For 9 crystals with the antifluorite structure, the elastic constant C11, Poisson's ratio and refractive index given here were computed with PBEsol, using VASP.

| crystal | C11 (GPa) | Poisson's ratio | long-wavelength refractive index |
|---|---|---|---|
| Be2C | 578.0 | 0.084 | 2.6 |
| Mg2C | 286.6 | 0.162 | 3.0 |
| Li2Se | 68.5 | 0.196 | 2.1 |
| K2O | 67.4 | 0.302 | 1.8 |
| Rb2O | 63.0 | 0.336 | 1.9 |
| Na2Se | 46.3 | 0.247 | 2.0 |
| K2Se | 31.0 | 0.285 | 1.8 |
| Rb2Se | 26.7 | 0.302 | 1.8 |
| Rb2Te | 21.1 | 0.306 | 1.9 |

There is a broad tendency for the refractive index to move opposite to the Poisson's ratio, so that a higher Poisson's ratio mostly comes with a lower refractive index. Among the crystals that break the pattern are Rb2O and K2O, where a higher Poisson's ratio for Rb2O (0.336 against 0.302) goes with a higher refractive index (1.9 against 1.8). Rb2Te and K2Se likewise run against the tendency, since Rb2Te combines the higher Poisson's ratio of the two, 0.306 versus 0.285, with a refractive index of 1.9 that is higher than the 1.8 found for K2Se.